Crystals that contain magnesium: Young's modulus, elastic constant C33 and formation energy

This table lists Young's modulus, elastic constant C33 and formation energy for 12 crystals that contain magnesium. All values were calculated with PET-OMAD-S in UPET 0.3.1.

| crystal | Young's modulus (GPa) | C33 (GPa) | formation energy (eV/atom) |
|---|---|---|---|
| MgHgTe2 (P3m1) | 29.3 | 60.8 | −0.4700 |
| La6MgIn (P4/mmm) | 34.6 | 50.1 | −0.2475 |
| Mg4TeSeS2 (R3m) | 37.7 | 76.4 | −1.1819 |
| Mg3CdSeS3 (R3m) | 42.1 | 84.4 | −1.1748 |
| Mg3Zn3Se5S (P3m1) | 48.3 | 99.6 | −0.9425 |
| Mg2CuAsP (P3m1) | 60.9 | 94.7 | −0.3619 |
| MgSnPbSe3 (P3m1) | 65.3 | 80.4 | −0.7175 |
| MgZn4S5 (R3m) | 75.2 | 131.8 | −0.9375 |
| MgPb2SeS2 (P-3m1) | 76.9 | 100.9 | −0.8027 |
| MgCu3 (R-3m) | 83.6 | 207.3 | 0.1213 |
| Mg8Te3Se4S (R-3m) | 91.7 | 104.9 | −1.0840 |
| MgTi3B8 (P6/mmm) | 483.3 | 380.5 | −0.8632 |

The Young's moduli mostly follow the elastic constants C33. A crystal with a higher elastic constant C33 usually has a higher Young's modulus. Mg3Zn3Se5S and MgSnPbSe3 run against this tendency. The elastic constant C33 of Mg3Zn3Se5S is higher, at 99.6 GPa against 80.4 GPa. Yet its Young's modulus is lower, at 48.3 GPa against 65.3 GPa.